Maximum zone-centre phonon frequency without LO shift, lattice parameter a, minimum optical phonon frequency and density of states near the Fermi level for crystals of space group P4/mmm that contain sulfur

Below are 8 crystals of space group P4/mmm that contain sulfur with their maximum zone-centre phonon frequency without LO shift, lattice parameter a, minimum optical phonon frequency and density of states near the Fermi level. All values come from PBE calculations run in SIESTA 5.4.2.

```
crystal    max. phonon at Γ, no LO shift (cm⁻¹)  a (Å)  min. optical phonon at Γ (cm⁻¹)  DOS within 0.2 eV of the Fermi level (states/eV per atom)
CdHgS2                                    242.9  3.924                            45.33                                                       0.22
MgHgS2                                    255.4  3.857                            72.59                                                       0.18
ZnHgS2                                    277.0  3.824                           −54.49                                                       0.25
Na4Cd2CS2                                 310.0  4.765                            40.44                                                       0.40
Na4Mg2CS2                                 383.2  4.690                           105.88                                                       0.40
LaTiSO2                                   437.4  4.009                          −127.77                                                       0.39
Cd2Hg2SO3                                 475.9  3.585                           −37.14                                                       0.10
YTiSO2                                    529.6  3.891                          −164.62                                                       0.33
```

Sorting by lattice parameter a roughly sorts by density of states near the Fermi level too: a larger lattice parameter a mostly goes with a higher density of states near the Fermi level. The tendency does not hold for CdHgS2 and ZnHgS2. With a lattice parameter a of 3.924 Å against 3.824 Å, CdHgS2 still has a density of states near the Fermi level of 0.22 states/eV per atom, which is lower than the 0.25 states/eV per atom of ZnHgS2.

In this table, a negative phonon frequency marks an imaginary mode, so the structure as given is not stable.